# Young's modulus, volume per atom and Debye temperature in crystals that contain potassium from calculations

This table lists the Young's modulus, volume per atom and Debye temperature of 18 crystals that contain potassium. The values were calculated with SevenNet-l3i5 in SevenNet 0.13.0. These results do not prove that the crystals can be made. Some of the crystals exist only on paper.

```
crystal,structure,Young's modulus (GPa),volume per atom (Å³),elastic Debye temperature (K)
RbKNb2O6,P4/mmm,261.7,13.554,636
KLaZr2O6,P4/mmm,199.1,14.578,524
K2NbBiO6,Fm-3m,202.9,14.260,524
KLaSn2O6,P4/mmm,206.0,13.838,502
KAlRu2O6,Imm2,161.2,11.326,497
KLaNb2O6,P4/mmm,175.8,13.632,481
KLi2AsO4,I-42m,71.9,13.129,430
KNaZn2F6,Fm-3m,85.1,13.713,412
KZr2AlO6,Amm2,63.7,18.856,352
RbK3Ta4O12,C2,72.7,16.561,290
K4ZrHfF12,C2,45.1,15.118,279
K6TaNbO16,C2,34.5,16.081,264
KCuCl2,P4/mmm,31.8,24.157,232
KHgCl3,cubic perovskite,25.0,30.466,168
K2Na2I2O,I4/mmm,18.6,32.391,164
K2NaSbS4,I-42m,9.6,28.152,128
Cs2Rb3KBr6,Cmmm,15.8,38.433,125
K2WCl6,Fm-3m,10.1,28.363,121
```

Most crystals with a larger volume per atom show a lower Debye temperature. This does not have to hold for every pair. The trend does not hold for KLaZr2O6 and KLi2AsO4. KLaZr2O6 has a volume per atom of 14.578 Å³, while KLi2AsO4 has 13.129 Å³. However, KLaZr2O6 has a Debye temperature of 524 K, which is higher than the 430 K of KLi2AsO4. The volume per atom of RbKNb2O6 (13.554 Å³) is almost equal to that of KNaZn2F6 (13.713 Å³). Yet the Debye temperature differs clearly, with 636 K for RbKNb2O6 and 412 K for KNaZn2F6.